### Calculated band gap, density and volume per atom for crystals that contain tellurium

Calculated values of band gap, density and volume per atom for 10 crystals that contain tellurium follow. Method: r2SCAN, program: VASP 6.6.1.

| crystal | band gap (eV) | density (g/cm³) | volume per atom (Å³) |
|---|---|---|---|
| CaAlInTe2S2 (C2) | 2.757 | 3.81 | 31.2 |
| ZnCd2Te3 (I-4m2) | 1.259 | 5.65 | 33.0 |
| Cd4Te3Se (Amm2) | 0.829 | 5.63 | 33.6 |
| KHgTe (C2/m) | 0.616 | 5.65 | 36.0 |
| Cu2HgSiTe4 (I-42m) | 0.294 | 6.42 | 28.0 |
| GeSb2Te2Se2 (Imm2) | 0.000 | 5.75 | 30.1 |
| ZnCd2TeSe2 (P-3m1) | 0.000 | 6.86 | 23.2 |
| Ga2In2Te3Se (Pmm2) | 0.000 | 6.46 | 26.7 |
| ZnHg5Te3Se3 (Cm) | 0.000 | 7.45 | 31.4 |
| Y2SbTe2S (P-3m1) | 0.000 | 5.76 | 28.2 |

ZnCd2Te3 and GeSb2Te2Se2 have nearly the same density, 5.65 g/cm³ and 5.75 g/cm³, but clearly different band gaps, 1.259 eV and 0.000 eV. The density and the band gap tend to move in opposite directions across the table. The trend breaks for Cu2HgSiTe4 and GeSb2Te2Se2. Although the density of Cu2HgSiTe4 is higher, at 6.42 g/cm³ against 5.75 g/cm³, its band gap of 0.294 eV is larger than the 0.000 eV of GeSb2Te2Se2. Mean band gap: 0.166 eV for the 5 entries that contain selenium, 0.985 eV for the rest.